**Table of band gap and mean nearest-neighbour distance: crystals of four elements**

Here are the band gap and mean nearest-neighbour distance of 10 crystals of four elements. None of these values is taken from experiment: each comes from my own r2SCAN calculation in VASP.

```
crystal,structure,band gap (eV),mean nearest-neighbour distance (Å)
CsCdN3O6,R3,2.750,1.53
LaScSi2O7,C2,5.218,1.73
Ba2SbPO6,Fm-3m,2.200,2.04
Na4TaSb3O12,P-1,2.837,2.04
BaCaHf2O6,Amm2,4.351,2.15
LaZrNO2,Imma,2.288,2.17
CoPd3Pt4Si8,Pm,0.000,2.38
In4TeSeO4,Cmmm,0.000,2.40
CdAu2GeTe4,Pmm2,0.000,2.70
SbAsTe2Se,Imm2,0.000,2.84
```

The mean nearest-neighbour distance is largest for SbAsTe2Se, with 2.84 Å, and smallest for CsCdN3O6, with 1.53 Å. In most cases, the crystal with the larger band gap has the smaller mean nearest-neighbour distance. The tendency does not hold for BaCaHf2O6 and CsCdN3O6: although the band gap of BaCaHf2O6 (4.351 eV) is larger than that of CsCdN3O6 (2.750 eV), the mean nearest-neighbour distance of BaCaHf2O6 (2.15 Å) is larger than that of CsCdN3O6 (1.53 Å). Whether all of these crystals can be made is not something these calculations show, and some exist only on paper.